### Crystals of space group I4/mmm that contain nitrogen: minimum direct gaps

For 11 crystals of space group I4/mmm that contain nitrogen, the following table gives the minimum direct gaps as calculated with WC in FLEUR. Before these calculations, the crystal structures are relaxed with PBEsol. The mean atomic mass in the table is not a result of the calculations but follows from the formula.

```
crystal     minimum direct gap (eV)  mean atomic mass (u)
Al2GaN3                        3.44                 27.62
Ca2ZnN2                        1.05                 34.71
GaIn2N3                        0.93                 56.90
Y2GaN3                         0.70                 48.26
Sr2TiI2N2                      0.50                 72.13
Sr2TiBr2N2                     0.44                 58.70
Sr2TiN2F2                      0.43                 41.30
Y2Ga3N5                        0.41                 45.70
Sc2GaN3                        0.41                 33.61
Sc3In2N5                       0.30                 43.45
Sc3Ga2N5                       0.16                 34.43
```

We find no clear connection between the minimum direct gap and the mean atomic mass of these crystals. Al2GaN3 has the largest minimum direct gap in the table, 3.44 eV, and Sc3Ga2N5 has the smallest, 0.16 eV.